# Calculated band gap, electron affinity and ionisation energy of films that contain aluminium

For 9 films that contain aluminium, the band gap, electron affinity and ionisation energy have been calculated with LDA, using GPAW. The results are collected in the table below. Before the present calculations, HSE06 had been used to relax the crystal structures.

| crystal | crystal structure | film | band gap (eV) | electron affinity (eV) | ionisation energy (eV) |
|---|---|---|---|---|---|
| CaAl2O4(010) | P2_1/m | 9.4 Å | 4.032 | 1.7 | 5.7 |
| ZnAlPS(11-20) | R3m | 5.7 Å | 1.143 | 4.7 | 5.8 |
| ZnAlSbTe(11-20) | R3m | 4.3 Å | 1.850 | 3.5 | 5.4 |
| AlSiP3(001) | Pnma | 6.1 Å | 1.122 | 4.2 | 5.3 |
| InAlN2(100) | Pna2_1 | 8.6 Å | 1.062 | 4.6 | 5.6 |
| AlWO4(110) | C2/m | 14.5 Å | 0.722 | 5.0 | 5.7 |
| AlGa2As2P(010) | Imm2 | 17.8 Å | 0.857 | 4.5 | 5.3 |
| SrAlGaSe4(101) | P4/nbm | 12.0 Å | 1.807 | 4.2 | 6.0 |
| AlBPN(11-20) | P3m1 | 7.9 Å | 1.755 | 3.6 | 5.4 |

In general, the larger the electron affinity, the smaller the band gap, with some exceptions. The comparison of ZnAlPS(11-20) with AlGa2As2P(010) runs against this tendency. Although the electron affinity of ZnAlPS(11-20) is larger, at 4.7 eV compared with 4.5 eV, its band gap of 1.143 eV is larger than the 0.857 eV of AlGa2As2P(010). Among all entries, the band gap is largest for CaAl2O4(010), with 4.032 eV, and smallest for AlWO4(110), with 0.722 eV.